Crystals of three elements, computed Poisson's ratio and formation energy

This table holds calculated Poisson's ratio and formation energy for 7 crystals of three elements. The calculations used PET-OMat-S as implemented in UPET.

| crystal | Poisson's ratio | formation energy (eV/atom) |
|---|---|---|
| NbV2Zn (Ama2) | 0.39 | 0.056 |
| TaCrP2 (Imm2) | 0.29 | −0.577 |
| Nb2CrSi6 (C222) | 0.22 | −0.420 |
| CrNiAs2 (P-3m1) | 0.30 | −0.205 |
| Ni3CuAg2 (P3m1) | 0.35 | 0.209 |
| AlCo2Ni (P2_1/m) | 0.29 | −0.212 |
| MgVAs2 (P6_3/mmc) | 0.28 | −0.334 |

A higher Poisson's ratio mostly goes with a higher formation energy in this table. TaCrP2 has a higher Poisson's ratio than MgVAs2 (0.29 against 0.28). Its formation energy is nevertheless lower: −0.577 eV/atom against −0.334 eV/atom.

The mean formation energy is −0.401 eV/atom among the 3 crystals that contain chromium and −0.070 eV/atom among the others. TaCrP2 sits at the bottom in formation energy with −0.577 eV/atom. Ni3CuAg2 sits at the top with 0.209 eV/atom.